**Calculated ionisation energy, electron affinity and minimum direct gap of films with (110) faces that contain oxygen**

The table lists the ionisation energy, electron affinity and minimum direct gap of 9 films with (110) faces that contain oxygen, calculated with r2SCAN in VASP 6.6.1. The calculations used structures relaxed at the PBE level.

| crystal | crystal structure | film | ionisation energy (eV) | electron affinity (eV) | minimum direct gap (eV) |
|---|---|---|---|---|---|
| SiCO4(110) | C222_1 | 4.5 Å | 9.010 | 1.864 | 7.26 |
| Si4SeO7(110) | – | 12 Å, Se at the surface | 6.872 | 3.747 | 3.17 |
| Ge2N2O(110) | – | 9 Å, N at the surface | 7.123 | 5.039 | 2.26 |
| Mg2As2O7(110) | C2/m | 5.2 Å | 8.046 | 4.286 | 3.77 |
| SnO2(110) | I-42d | 10.3 Å | 8.178 | 6.051 | 2.13 |
| MgCdO2(110) | P4/mmm | 11.5 Å | 4.337 | 3.443 | 2.42 |
| SiO2(110) | C222_1 | 13.2 Å | 6.776 | 4.668 | 2.11 |
| Al2O3(110) | C2/m | 5.7 Å | 7.486 | 2.873 | 4.67 |
| CaO(110) | rock salt | 10.2 Å | 3.794 | 1.091 | 2.70 |

The largest electron affinity is found for SnO2(110), the smallest electron affinity for CaO(110). Crystals with a larger minimum direct gap tend to have a smaller electron affinity. Compared with MgCdO2(110), Mg2As2O7(110) has a larger minimum direct gap (3.77 eV against 2.42 eV), while its electron affinity is larger (4.286 eV against 3.443 eV).